### A look at defect formation energy, outward shift of the neighbours and maximum shift of a host atom in point defects in crystals that contain oxygen

The table below gathers 12 point defects in crystals that contain oxygen and gives their defect formation energy, outward shift of the neighbours and maximum shift of a host atom, all calculated with MACE-MPA-0 in MACE 0.3.16.

| crystal | crystal structure | defect | defect formation energy (eV) | mean outward shift of neighbours (Å) | max. shift of a host atom (Å) |
|---|---|---|---|---|---|
| Zr3SiO8 | P-43m | Si vacancy, cell of 47 atoms | 14.13 | 0.256 | 0.256 |
| LiAlO2 | P4_12_12 | Al vacancy, cell of 31 atoms | 12.96 | 0.194 | 0.289 |
| CaGa4O7 | C2/c | Ga vacancy (site 1 of 2), cell of 23 atoms | 9.63 | 0.150 | 0.796 |
| MgZnO2 | Pmn2_1 | Mg vacancy, cell of 31 atoms | 6.72 | 0.267 | 0.506 |
| HfSnO4 | Cmmm | O vacancy (next to 2 Hf and 1 Sn), cell of 23 atoms | 4.96 | -0.113 | 0.719 |
| TiGe2SnO8 | Cmmm | O vacancy (next to 2 Ge and 1 Ti), cell of 23 atoms | 4.06 | 0.128 | 0.320 |
| AlGaO3 | Cm | Ga-on-Al antisite (6-fold site), cell of 30 atoms | 2.88 | 0.063 | 0.085 |
| MgGa2O4 | Imma | Ga-on-Mg antisite, cell of 28 atoms | 2.44 | -0.050 | 0.052 |
| MgAl4CdO8 | F-43m | Mg-on-Al antisite, cell of 28 atoms | 1.78 | 0.127 | 0.175 |
| ZrTiO4 | I-4m2 | Zr-on-Ti antisite, −1% biaxial strain in the (001) plane, cell of 30 atoms | -0.76 | 0.106 | 0.225 |
| ZnCdO2 | P4/mmm | Zn-on-Cd antisite, cell of 32 atoms | -0.81 | -0.111 | 0.118 |
| AlInO3 | P6_3/mmc | Al-on-In antisite, cell of 30 atoms | -3.06 | -0.193 | 0.195 |

The largest outward shift of the neighbours in the table belongs to the Mg vacancy in MgZnO2, at 0.267 Å, while the Al-on-In antisite in AlInO3 sits at the other end with -0.193 Å. As a rule, crystals with a higher defect formation energy here also have a larger outward shift of the neighbours, though the pattern is not without exceptions. The O vacancy in HfSnO4 and the Mg-on-Al antisite in MgAl4CdO8 go against the tendency: the O vacancy in HfSnO4 has the higher defect formation energy of the two (4.96 eV against 1.78 eV), while its outward shift of the neighbours is smaller (-0.113 Å against 0.127 Å).

Each defect is neutral, and its energy is given for atoms traded with the pure elements.